# Computed volume per atom and minimum optical phonon frequency for crystals that contain sulfur

The table below lists the volume per atom and minimum optical phonon frequency of 12 crystals that contain sulfur, as calculated with SevenNet-0 in SevenNet. The column for mean atomic mass requires no calculation, since it is determined by the formula.

| crystal | volume per atom (Å³) | min. optical phonon at Γ (cm⁻¹) | mean atomic mass (u) |
|---|---|---|---|
| K2TaVS6 (P4/mmm) | 21.763 | −280.72 | 50.2 |
| GeSb2Te3S (Imm2) | 30.857 | −128.01 | 104.4 |
| VAlS4 (Cmmm) | 18.822 | −126.21 | 34.4 |
| CaGeS2 (R-3m) | 21.799 | −108.36 | 44.2 |
| Sr2ZrTiS6 (P-3m1) | 24.316 | −103.80 | 50.7 |
| Nd2CuS4 (I4/mmm) | 21.277 | −89.63 | 68.6 |
| Bi4TeSO4 (Cmmm) | 19.450 | −75.84 | 106.0 |
| SnPb2SeS2 (P3m1) | 27.351 | −37.46 | 112.7 |
| MoTeS (F-43m) | 23.937 | 40.31 | 85.2 |
| NiPt3S4 (Pmmm) | 18.380 | 44.15 | 96.5 |
| Ba2ZnS3 (P-6) | 37.678 | 51.83 | 72.7 |
| MgZnS2 (P-4m2) | 21.680 | 111.83 | 38.5 |

Of the crystals in the table, MgZnS2 has the highest minimum optical phonon frequency, at 111.83 cm⁻¹, and K2TaVS6 the lowest, at −280.72 cm⁻¹. A comparison of minimum optical phonon frequency and mean atomic mass across the table reveals no clear trend. An almost identical minimum optical phonon frequency, −128.01 cm⁻¹ for GeSb2Te3S and −126.21 cm⁻¹ for VAlS4, does not lead to a similar mean atomic mass. The values are 104.4 u and 34.4 u. In the phonon table, negative frequencies denote imaginary modes, which indicate that the structure is not stable in this form. It remains outside the scope of such calculations to show whether all these crystals can be made, and some are known only on paper.